The table lists the formation energy, density of states near the Fermi level and mean nearest-neighbour distance of 8 crystals that contain tungsten, calculated with revPBE in SIESTA. Unlike the other columns, the mean atomic mass follows from the formula rather than from the calculations.

| crystal | mean atomic mass (u) | formation energy (eV/atom) | DOS within 0.2 eV of the Fermi level (states/eV per atom) | mean nearest-neighbour distance (Å) |
|---|---|---|---|---|
| FeNiW4B4 (C2/m) | 89.3 | -0.431 | 0.41 | 2.104 |
| TaWC2 (P4/mmm) | 97.2 | -0.224 | 0.41 | 2.217 |
| VWO4 (Cmmm) | 49.8 | -2.133 | 0.42 | 1.977 |
| W3Mo2 (I4/mmm) | 148.7 | -0.003 | 0.51 | 2.760 |
| WMo (CsCl type) | 139.9 | -0.016 | 0.54 | 2.758 |
| NbW2 (CdI2 type) | 153.5 | 0.376 | 0.80 | 2.753 |
| ReW (CsCl type) | 185.0 | 0.085 | 0.89 | 2.737 |
| Ti2W3 (I4/mmm) | 129.5 | 0.010 | 1.24 | 2.749 |

The mean nearest-neighbour distance ranges from 1.977 Å for VWO4 up to 2.760 Å for W3Mo2. Crystals with a larger mean nearest-neighbour distance mostly have a higher mean atomic mass as well. One exception is WMo compared with ReW. Its mean nearest-neighbour distance is larger (2.758 Å against 2.737 Å), while its mean atomic mass is lower (139.9 u against 185.0 u).